We calculated the electron affinity and minimum direct gap of 12 films with (100) faces. The method was rev-vdW-DF2, and the program was VASP 6.6.1. The structures used here come from an earlier relaxation with PBEsol.

```
crystal         crystal structure                     film  electron affinity (eV)  minimum direct gap (eV)
Ge2SnPb(100)               Pmn2_1                    4.4 Å                     4.3                      0.2
In2TeS(100)                Pmn2_1                    6.3 Å                     4.9                      0.3
CsCuO(100)                   Cmcm                   11.8 Å                     1.9                      0.5
NaMgAs(100)                P4/nmm                   10.9 Å                     3.7                      0.8
TeSe5(100)                     C2                   10.5 Å                     5.1                      0.9
LiSbTe2(100)              P-42_1m                    7.3 Å                     4.4                      1.0
ZnO(100)                        –  11 Å, Zn at the surface                     4.9                      1.0
AlGa2As3(100)                Imm2                   10.1 Å                     4.5                      1.2
TiO2(100)                  P2_1/c                    4.7 Å                     5.5                      2.5
Sr2TiSnO6(100)               I4/m                   11.2 Å                     3.9                      2.6
LiSiNO(100)                Pca2_1                    7.8 Å                     2.7                      3.5
HfO2(100)                P4_2/nmc                    7.1 Å                     2.4                      3.7
```

No clear pattern connects the minimum direct gap with the electron affinity in this table.